# Crystals of space group P-3m1, computed bulk modulus, shear modulus, density and transverse speed of sound

The table lists the bulk modulus, shear modulus, density and transverse speed of sound of 14 crystals of space group P-3m1, calculated with SevenNet-0 in SevenNet.

| crystal | bulk modulus (GPa) | shear modulus (GPa) | density (g/cm³) | transverse speed of sound (km/s) |
|---|---|---|---|---|
| Hf2TiCN2 | 306.4 | 128 | 10.9 | 3.4 |
| Ba3Ti2SnO9 | 154.7 | 94 | 6.3 | 3.9 |
| Zr7VN8 | 233.0 | 91 | 6.8 | 3.7 |
| Hf3Mo3C2N4 | 247.9 | 86 | 11.0 | 2.8 |
| ZrTiVN3 | 238.4 | 79 | 6.3 | 3.6 |
| Sr3Hf2TaO9 | 159.0 | 73 | 7.5 | 3.1 |
| YScGa2O6 | 167.0 | 70 | 5.1 | 3.7 |
| Al2GaF9 | 114.2 | 63 | 3.2 | 4.4 |
| LaTiAl2O6 | 158.4 | 61 | 4.8 | 3.5 |
| LaYGa2O6 | 151.8 | 51 | 5.7 | 3.0 |
| AlMo4P2C | 203.1 | 48 | 7.1 | 2.6 |
| ScAlIn2O4 | 96.5 | 35 | 5.5 | 2.5 |
| Mg3Sb2 | 40.5 | 15 | 3.9 | 2.0 |
| Ni2IrSi6 | 161.7 | 9 | 6.3 | 1.2 |

The highest bulk modulus belongs to Hf2TiCN2, at 306.4 GPa. The lowest bulk modulus belongs to Mg3Sb2, at 40.5 GPa. A higher density mostly goes with a higher bulk modulus in this table. One case against the trend: for Ba3Ti2SnO9 the density is 6.3 g/cm³ and the bulk modulus is 154.7 GPa, for YScGa2O6 the density is 5.1 g/cm³ and the bulk modulus is 167.0 GPa. The higher density here comes with the lower bulk modulus. Mean bulk modulus: 256.4 GPa for the 4 crystals that contain nitrogen, 140.7 GPa for the rest.